### Lattice parameter a, band gap, formation energy and density of crystals of space group P-62m that contain sulfur

Here you will find 6 crystals of space group P-62m that contain sulfur, each with its lattice parameter a, band gap, formation energy and density as calculated in the unnamed plane-wave code at the PBEsol level.

```
crystal  a (Å)  band gap (eV)  formation energy (eV/atom)  density (g/cm³)
Hf3P2S3   7.03            0.0                       -1.20            7.681
CoSb6S2   7.87            0.0                        0.17            7.027
Cd6SeS5   6.65            0.5                       -0.50            6.189
K5AgS3    8.46            1.1                       -0.83            2.305
Ca6SeS5   6.83            2.3                       -2.10            2.866
Mg6Se5S   6.58            2.5                       -1.28            3.996
```

The density ranges from 2.305 g/cm³ for K5AgS3 up to 7.681 g/cm³ for Hf3P2S3. Crystals with a larger band gap mostly have a lower density. Mg6Se5S and K5AgS3 go against this: Mg6Se5S has a band gap of 2.5 eV and K5AgS3 one of 1.1 eV, but the density is 3.996 g/cm³ for Mg6Se5S and 2.305 g/cm³ for K5AgS3, so that of Mg6Se5S is higher. Band gaps calculated with PBEsol are usually smaller than measured ones.